Calculated Debye temperature, Young's modulus and volume per atom of crystals of space group Cmmm

The values in the table are not measured but calculated: Debye temperature, Young's modulus and volume per atom for 10 crystals of space group Cmmm, obtained with MACE-MPA-0 in MACE.

| crystal | elastic Debye temperature (K) | Young's modulus (GPa) | volume per atom (Å³) |
|---|---|---|---|
| LaNiPd4 | 279.4 | 122 | 18.17 |
| MnCd2Re5Ge4 | 280.4 | 148 | 18.03 |
| Fe4PdRu | 333.3 | 137 | 13.21 |
| CoMo7 | 408.1 | 246 | 15.16 |
| Mg6ZnCdS8 | 447.4 | 105 | 18.02 |
| Ba2SrHf2TiO9 | 504.7 | 244 | 14.03 |
| Al5CoNi4 | 521.3 | 200 | 11.93 |
| WMo2O9 | 586.7 | 227 | 15.59 |
| TaW3Si8 | 596.3 | 445 | 13.71 |
| ZrSi3O8 | 920.4 | 385 | 9.23 |

On the whole, a higher Debye temperature goes with a higher Young's modulus in this table. A case that runs against it is Mg6ZnCdS8, whose Debye temperature of 447.4 K exceeds the 280.4 K of MnCd2Re5Ge4, while its Young's modulus of 105 GPa is lower than the value for MnCd2Re5Ge4, 148 GPa. Comparing Al5CoNi4 with CoMo7 gives a further exception. With a Debye temperature of 521.3 K, Al5CoNi4 lies above CoMo7 at 408.1 K, so Al5CoNi4 has the higher Debye temperature. Even so, its Young's modulus of 200 GPa is lower than the 246 GPa found for CoMo7. Compare WMo2O9 with TaW3Si8. Their Debye temperatures are almost equal, 586.7 K and 596.3 K, while their Young's moduli differ clearly: 227 GPa against 445 GPa.

Keep in mind that these calculations cannot show whether every crystal listed can actually be made, and some are known only on paper.